Table of formation energy and lattice parameter a, crystals of space group P-31c that contain fluorine

Calculated formation energy and lattice parameter a for 13 crystals of space group P-31c that contain fluorine follow. Method: PBE+U, program: VASP 6.6.1. Mean atomic mass follows directly from composition and needs no calculation.

| crystal | formation energy (eV/atom) | a (Å) | mean atomic mass (u) |
|---|---|---|---|
| LiCrCdF6 | -2.93 | 5.193 | 32 |
| LiVHgF6 | -2.73 | 5.285 | 41 |
| SrMnZnF6 | -3.27 | 5.519 | 36 |
| CrCuPtF6 | -1.90 | 5.411 | 47 |
| FeAgPtF6 | -1.73 | 5.678 | 53 |
| LiInNiF6 | -2.74 | 5.216 | 33 |
| CaFeHgF6 | -2.77 | 5.858 | 46 |
| LiMgNiF6 | -2.85 | 4.971 | 23 |
| NaNiHgF6 | -2.10 | 5.563 | 44 |
| NaCrCdF6 | -2.88 | 5.520 | 33 |
| LiCrHgF6 | -2.66 | 5.241 | 42 |
| MnCrCuF6 | -2.56 | 5.342 | 32 |
| CrTlPbF6 | -2.69 | 6.192 | 64 |

Of all entries, CrTlPbF6 shows the largest lattice parameter a (6.192 Å) and LiMgNiF6 the smallest (4.971 Å). The table shows a tendency for lattice parameter a to follow mean atomic mass. Crystals with a higher mean atomic mass mostly have a larger lattice parameter a. An exception: LiCrHgF6 has a higher mean atomic mass than NaCrCdF6 (42 u, 33 u), while its lattice parameter a of 5.241 Å is smaller than the 5.520 Å of NaCrCdF6. Comparing CrCuPtF6 with NaNiHgF6 gives a further exception. With 47 u, the mean atomic mass of CrCuPtF6 is higher than the 44 u of NaNiHgF6, but the lattice parameter a of CrCuPtF6 is smaller: 5.411 Å versus 5.563 Å. The 5 crystals that contain lithium have a mean lattice parameter a of 5.181 Å. The others average 5.635 Å. Whether all of these crystals can be made is not settled by calculations of this kind. Some are known only on paper.